We start from a table of 6 crystals that contain aluminium. For each one it gives the electron–phonon coupling constant, density, phonon-limited resistivity at 300 K and electron mean free path at 300 K, as calculated with r2SCAN in the unnamed plane-wave code.

| crystal | structure | electron–phonon coupling λ | density (g/cm³) | resistivity from phonons at 300 K (μΩ cm) | electron mean free path at 300 K (nm) |
|---|---|---|---|---|---|
| Y3AlO | Pm-3m | 0.441 | 4.89 | 31 | 5 |
| Ti2AlN | R3m | 0.270 | 4.34 | 18 | 8 |
| AlCu2Ru | F-43m | 0.161 | 8.44 | 8 | 17 |
| AlNi | WC type | 0.163 | 5.84 | 5 | 23 |
| AlAg7 | Fm-3m | 0.235 | 9.55 | 5 | 24 |
| Al3NiRu2 | Cmmm | 0.116 | 7.40 | 5 | 31 |

If we order the crystals by electron mean free path at 300 K, the density mostly increases along the list as well. Check Ti2AlN and Y3AlO for yourself. Ti2AlN has the longer electron mean free path at 300 K (8 nm, against 5 nm for Y3AlO), yet its density (4.34 g/cm³) is lower than that of Y3AlO (4.89 g/cm³).